## Sheets that contain lead: ionisation energy, band gap and electron affinity

I ran HSE06 calculations in VASP for 6 sheets that contain lead, and the table collects the resulting ionisation energy, band gap and electron affinity. Before these calculations, the structures had been relaxed with a different method, rev-vdW-DF2.

| crystal | form | ionisation energy (eV) | band gap (eV) | electron affinity (eV) |
|---|---|---|---|---|
| PbSnS2 | 2 layers | 4.2 | 1.65 | 2.51 |
| Pb2TeSe | single layer | 4.6 | 1.34 | 3.29 |
| GePbPBr | single layer | 5.5 | 1.23 | 4.29 |
| PbSb2Te4 | single layer | 5.4 | 1.17 | 4.25 |
| PbBi2Te4 | 2 layers | 5.3 | 0.95 | 4.35 |
| PbBi2Se4 | 2 layers | 5.9 | 0.94 | 4.99 |

The electron affinity and the ionisation energy broadly move together here. A larger electron affinity usually means a higher ionisation energy, though not in every case. PbBi2Te4 and GePbPBr are a case where the trend breaks. Although PbBi2Te4 has the larger electron affinity, at 4.35 eV versus 4.29 eV, its ionisation energy is lower, at 5.3 eV versus 5.5 eV.